### Calculated band gap, ionisation energy and maximum atomic spin moment for a set of films that contain manganese

Here are the calculated band gap, ionisation energy and maximum atomic spin moment for 14 films that contain manganese, obtained with PBEsol in GPAW.

| crystal | crystal structure | film | band gap (eV) | ionisation energy (eV) | max. spin moment of an atom (μB) |
|---|---|---|---|---|---|
| MnCdTeSe(11-20) | R3m | 8.7 Å | 0.258 | 4.711 | 4.2 |
| KMnCuS2(100) | I-4m2 | 7.8 Å | 0.236 | 3.531 | 4.0 |
| MnSbS2Br(010) | C2/m | 3.8 Å | 1.025 | 5.343 | 4.2 |
| Na2MnCl4(010) | Pbam | 5.9 Å | 1.788 | 5.077 | 4.3 |
| MnZnTe2(11-20) | R3m | 8.7 Å | 0.179 | 4.694 | 4.2 |
| MnZnCdTe3(010) | Imm2 | 8.8 Å | 0.469 | 4.726 | 4.2 |
| MnZnS2(11-20) | P3m1 | 5.8 Å | 0.385 | 4.992 | 4.2 |
| MnCd2S3(010) | Imm2 | 6.0 Å | 0.719 | 4.866 | 4.1 |
| Mn2SeS(11-20) | P3m1 | 4.0 Å | 0.195 | 4.698 | 4.2 |
| YMnO3(100) | Pnma | 5.6 Å | 1.033 | 4.949 | 3.4 |
| MnHgTeSe(11-20) | P3m1 | 4.4 Å | 0.579 | 4.897 | 4.2 |
| MnCdTe2(11-20) | P-3m1 | 4.1 Å | 0.454 | 5.107 | 4.1 |
| MnZnSe2(11-20) | P3m1 | 4.0 Å | 0.897 | 5.187 | 4.2 |
| CsKMnH6(110) | F-43m | 12.0 Å | 1.879 | 5.008 | 3.0 |

MnSbS2Br(010) has the highest ionisation energy in the table (5.343 eV). The lowest ionisation energy belongs to KMnCuS2(100) (3.531 eV). There is a tendency for the ionisation energy to be higher in crystals whose band gap is larger. Compare YMnO3(100) with MnCdTe2(11-20): band gap 1.033 eV against 0.454 eV, ionisation energy 4.949 eV against 5.107 eV. The band gap of YMnO3(100) is larger, and still its ionisation energy is lower.